Calculated formation energy and band gap of crystals that contain barium

This table lists 9 crystals that contain barium with their formation energy and band gap. All values were calculated with RPBE in VASP.

```
crystal    structure  formation energy (eV/atom)  band gap (eV)
BaSrHf2O6       Cmmm                       -3.20           3.65
BaSrHf2O6       Pmm2                       -3.19           3.66
BaSrZr2O6       Pmm2                       -3.10           3.21
BaSrTi2O6      Fm-3m                       -2.92           1.73
Ba2TaAlO6      Fm-3m                       -2.78           3.53
BaTiAl2O6      I-42m                       -2.48           1.48
BaCa2PbSe     P4/mmm                       -0.85           0.00
BaMg2Sb2       P-3m1                       -0.77           0.94
BaAl4         I4/mmm                       -0.24           0.00
```

Across the table, a smaller band gap is mostly found in crystals whose formation energy is higher. Not every pair follows this. BaSrHf2O6 (Pmm2) has a higher formation energy than BaSrHf2O6 (Cmmm), -3.19 eV/atom against -3.20 eV/atom, yet its band gap is larger: 3.66 eV against 3.65 eV. Of the entries, 6 contain oxygen. Their mean band gap is 2.88 eV, while the remaining crystals average 0.31 eV.